The table summarizes the elastic constant C11 and longitudinal speed of sound computed for 17 crystals of space group F-43m, using the PET-OMat-S method as implemented in UPET.

\begin{tabular}{lrr}
\hline
crystal & C11 (GPa) & longitudinal speed of sound (km/s) \\
\hline
TaReW2 & 484 & 5.0 \\
TaW2Mo & 420 & 5.0 \\
TiIrWMo & 380 & 5.2 \\
TaMnAlCo & 380 & 6.1 \\
Fe2CoGe & 264 & 6.0 \\
MgAl4CoO8 & 261 & 8.9 \\
MnFeCoSn & 212 & 5.3 \\
Fe2CoSn & 190 & 5.1 \\
TiNbAlMo & 190 & 5.7 \\
LuAlNiRe & 170 & 4.0 \\
LiTiFePt & 136 & 4.0 \\
ZrAg5 & 136 & 4.0 \\
YScGaAu & 103 & 3.6 \\
LaMgAlAu & 80 & 3.4 \\
ErYCdHg & 79 & 3.2 \\
LiNdMgHg & 44 & 2.8 \\
CsRbSnI6 & 13 & 1.9 \\
\hline
\end{tabular}

- In most cases, the longitudinal speed of sound is higher where the elastic constant C11 is higher.
- One counterexample is found in TaReW2, whose elastic constant C11 is higher than that of MgAl4CoO8 (484 GPa against 261 GPa) while its longitudinal speed of sound is lower (5.0 km/s against 8.9 km/s).
- The longitudinal speeds of sound range from 1.9 km/s for CsRbSnI6 to 8.9 km/s for MgAl4CoO8.

Calculations of this kind do not indicate whether all of the listed crystals can be prepared, and some have been proposed only in theory.